I used GPAW with PBE to calculate the mean nearest-neighbour distance and Fermi velocity for 8 crystals that contain germanium. The table gives the values I obtained.

```
crystal   structure  mean nearest-neighbour distance (Å)  mean Fermi velocity (×10⁵ m/s)
TaGeSnC        Pmm2                               2.2555                             4.6
ZrTaGe2        Pmmm                               2.7125                             5.7
CaGe2          R-3m                               2.7544                             4.6
ZrNbSiGe        R3m                               2.6165                             3.6
GePbC2          R3m                               1.8542                             6.2
GeSn2Pb        Pmm2                               2.7846                             6.0
ZrTiGe2        Amm2                               2.6696                             3.7
LaInGe        P-6m2                               2.9212                             4.8
```

Of all the crystals in the table, LaInGe has the largest mean nearest-neighbour distance (2.9212 Å) and GePbC2 the smallest (1.8542 Å). As far as this table shows, the mean nearest-neighbour distance does not follow the Fermi velocity in any obvious way.